**Density of states near the Fermi level, change in volume per atom and substitution energy of point defects in crystals that contain phosphorus**

Listed below are the density of states near the Fermi level, change in volume per atom and substitution energy of 8 point defects in crystals that contain phosphorus. All values were obtained from calculations with r2SCAN in the unnamed plane-wave code.

```
crystal      crystal structure                                                               defect  DOS within 0.4 eV of the Fermi level (states/eV per atom)  change in volume (%)  substitution energy (eV)
In5P3N2                    R3m                                           Ru-doped, cell of 30 atoms                                                       0.11                  -1.9                       0.3
La2PN                     R-3m    O-doped, +1% biaxial strain in the (0001) plane, cell of 28 atoms                                                       0.12                  -0.5                      -3.7
Ba3Zn2Au2P4              P-3m1                                           Ga-doped, cell of 44 atoms                                                       0.21                   0.2                       0.5
Nb4PC2S                  P-6m2  O-doped, +2.4% biaxial strain in the (0001) plane, cell of 32 atoms                                                       0.41                   0.3                      -1.0
HfP                   P6_3/mmc                                           Se-doped, cell of 32 atoms                                                       0.30                   0.8                       1.0
WP2                       C2/m                                           Se-doped, cell of 36 atoms                                                       0.30                   0.9                       1.2
Mg4P2Se                 P4/mmm                                           Te-doped, cell of 28 atoms                                                       0.37                   2.4                       1.5
YP                   rock salt                                           Ba-doped, cell of 32 atoms                                                       0.14                   2.8                       3.0
```

Crystals with a larger change in volume per atom mostly have a higher substitution energy as well. An exception is found in O-doped La2PN and Ru-doped In5P3N2: O-doped La2PN has the larger change in volume per atom of the two (-0.5 % against -1.9 %), yet its substitution energy is lower than that of Ru-doped In5P3N2 (-3.7 eV against 0.3 eV). In this set, the substitution energy is highest for Ba-doped YP and lowest for O-doped La2PN, with values of 3.0 eV and -3.7 eV. The defects are neutral, and their energies refer to atoms exchanged with the pure elements.